**Results for crystals that contain nitrogen: formation energy and volume per atom**

For 9 crystals that contain nitrogen, the table gives the formation energy and volume per atom, all calculated in VASP 6.6.1 at the PBEsol level.

```
crystal     structure  formation energy (eV/atom)  volume per atom (Å³)
ZrHfN         P-42_1m                      -1.406                  15.4
Zr4HfWN6           Pm                      -1.661                  11.4
Zr4CN3           Cmmm                      -1.743                  12.1
Ta3Nb3C2N4       Pmm2                      -1.024                  10.8
ScAl2N3          Immm                      -1.530                   9.4
GaB3As2N2        Amm2                       0.185                  11.2
Hf2Ti2NbN5       I4mm                      -1.806                  10.5
ZrTaNb2N4        Pmm2                      -1.471                  10.7
Hf5NbN6          P2/m                      -1.865                  11.2
```

Knowing the formation energy of a crystal here doesn't tell you much about its volume per atom. The 4 crystals that contain zirconium have a mean volume per atom of 12.4 Å³, the others one of 10.6 Å³. Whether every one of these crystals can be made is not something these calculations show. A few exist only on paper.